The following table gives the change in volume per atom and density of states near the Fermi level of 15 point defects in crystals that contain silicon. The values are results of PBEsol calculations carried out in the unnamed code.

```
crystal      crystal structure                      defect  change in volume (%)  DOS within 0.4 eV of the Fermi level (states/eV per atom)
Si2GeSnC2                 Imm2  Ga-doped, cell of 30 atoms                  0.46                                                       0.15
Si7Ge4C                     Cm                      25% Ga                 −0.40                                                       0.16
SiGeSn2                   P3m1  Bi-doped, cell of 32 atoms                  1.10                                                       0.21
TaSi2C3                   P3m1  Nb-doped, cell of 48 atoms                 −0.05                                                       0.22
ZrTiSi4                   Amm2  Hf-doped, cell of 30 atoms                  1.35                                                       0.27
PtSi                      Pnma                      25% Pb                 12.07                                                       0.30
Pt2Si                   I4/mmm                    6.25% Zn                  0.22                                                       0.32
Ni3PtSi2Ge2                 Pm                    16.7% Cu                  1.44                                                       0.33
YSi3                    I4/mmm  As-doped, cell of 32 atoms                  0.76                                                       0.38
CuRh2Si                Heusler  Zn-doped, cell of 32 atoms                  0.32                                                       0.39
Ti2Si3Ge                  C222  Ni-doped, cell of 24 atoms                  0.04                                                       0.53
ZrNi2Si2                I4/mmm  Ta-doped, cell of 25 atoms                 −1.35                                                       0.60
HfCoNiSi2                I-4m2  As-doped, cell of 25 atoms                  0.74                                                       0.62
Ta2Si                   I4/mcm                      25% As                  0.92                                                       0.62
Zr3Ti3SiGe2              P-62m  Bi-doped, cell of 54 atoms                  1.09                                                       0.71
```

Ordering the crystals by change in volume per atom does not bring the density of states near the Fermi level into any recognisable order. Of the crystals in the table, PtSi with 25% Pb has the largest change in volume per atom, at 12.07 %, and Ta-doped ZrNi2Si2 the smallest, at −1.35 %.